## Table of band gap and bulk modulus for crystals that contain sulfur

Below are 8 crystals that contain sulfur with their band gap and bulk modulus. The values come from LDA calculations run in VASP.

```
crystal,structure,band gap (eV),bulk modulus (GPa)
Zn2HgSeS2,Cm,0.7,75
Mg2HgSeS2,Cm,1.5,59
Si2SeS3,P-3m1,0.8,45
Sn2SeS,P4/mmm,0.0,62
Hg2SeS,R3m,0.0,62
Mg4TeSe2S,Amm2,1.6,49
In4SeS5,C2,0.2,83
SeS3,Im-3m,0.0,97
```

There is a broad trend in the table. A higher bulk modulus tends to go with a smaller band gap, though not in every case. Compare In4SeS5 with Sn2SeS. With 83 GPa against 62 GPa, In4SeS5 has the higher bulk modulus. Its band gap, however, is larger, at 0.2 eV against 0.0 eV.